## Calculated minimum optical phonon frequency, volume per atom and maximum zone-centre phonon frequency without LO shift of crystals of two elements

Using VASP at the PBE level, we obtain the minimum optical phonon frequency, volume per atom and maximum zone-centre phonon frequency without LO shift for 11 crystals of two elements. The table below summarizes them.

| crystal | structure | min. optical phonon at Γ (cm⁻¹) | volume per atom (Å³) | max. phonon at Γ, no LO shift (cm⁻¹) |
|---|---|---|---|---|
| Cd2Bi | P6/mmm | −38.64 | 26.987 | 122 |
| ZnS2 | Pa-3 | 74.02 | 17.972 | 480 |
| Si3C | P-4m2 | 188.48 | 14.873 | 612 |
| InSn | Cmme | 15.22 | 27.951 | 84 |
| AlCu | WC type | 169.05 | 13.746 | 299 |
| LiO | P-62m | 86.27 | 8.359 | 861 |
| IrW | P4/mmm | 117.65 | 15.176 | 149 |
| RhTe2 | CdI2 type | 110.52 | 24.841 | 182 |
| VN | WC type | 544.93 | 8.622 | 583 |
| TiCu | NiAs type | 122.17 | 16.459 | 309 |
| La3In | Cu3Au type | 35.38 | 32.728 | 100 |

A larger volume per atom tends to go with a lower maximum zone-centre phonon frequency without LO shift in this table. One exception concerns ZnS2 and AlCu: ZnS2 has the larger volume per atom, 17.972 Å³ compared with 13.746 Å³, but its maximum zone-centre phonon frequency without LO shift, 480 cm⁻¹, is higher than the 299 cm⁻¹ of AlCu.

In the table, a negative frequency denotes an imaginary one, and an imaginary frequency indicates that the structure is not stable in this form.